Below you find the minimum direct gap and formation energy for 8 crystals that contain silver. The numbers are calculated values. We used r2SCAN in VASP. Mean atomic mass comes straight from the chemical formula, not from the calculations.

```
crystal            minimum direct gap (eV)  formation energy (eV/atom)  mean atomic mass (u)
TlAgTe (P4/nmm)                       1.25                     −0.2534                 146.6
NaBeAgF4 (P6_3)                       3.03                     −2.6532                  30.8
K5AgSe3 (P-62m)                       1.50                     −1.0107                  60.0
CdAg2SiS4 (I-42m)                     1.54                     −0.5653                  60.6
CsAg3S2 (C2/m)                        0.76                     −0.5151                  86.8
InAgS2 (Pna2_1)                       0.96                     −0.5786                  71.7
TlAg3Se2 (C2/m)                       0.74                     −0.2268                 114.3
GaInAg2O4 (P-3m1)                     1.70                     −1.3114                  58.0
```

The formation energy spans a range from −2.6532 eV/atom for NaBeAgF4 to −0.2268 eV/atom for TlAg3Se2. Compare the mean atomic mass with the formation energy. On the whole, a higher mean atomic mass comes with a higher formation energy. Take TlAgTe and TlAg3Se2. The mean atomic mass of TlAgTe is higher, 146.6 u against 114.3 u. But its formation energy is lower, −0.2534 eV/atom against −0.2268 eV/atom.